Computed with r2SCAN+rVV10 (unnamed code): density and volume per atom for 9 crystals of space group I4_1md. The mean atomic mass column is taken from the formula, not calculated.

| crystal | density (g/cm³) | volume per atom (Å³) | mean atomic mass (u) |
|---|---|---|---|
| SiGeO4 | 5.366 | 8.5 | 27 |
| HfSiO4 | 7.400 | 10.1 | 45 |
| TiTaO4 | 7.204 | 11.2 | 49 |
| IrRuO4 | 9.486 | 10.4 | 60 |
| HfPbO4 | 9.437 | 13.2 | 75 |
| TaP | 11.251 | 15.6 | 106 |
| LaInSb | 6.775 | 30.7 | 125 |
| LaInPb | 8.141 | 31.3 | 154 |
| LaInBi | 7.940 | 32.3 | 154 |

The largest volume per atom belongs to LaInBi (32.3 Å³) and the smallest to SiGeO4 (8.5 Å³). A higher mean atomic mass usually goes with a larger volume per atom. An exception: IrRuO4 has a higher mean atomic mass than TiTaO4 (60 u, 49 u), and still its volume per atom is smaller (10.4 Å³, 11.2 Å³).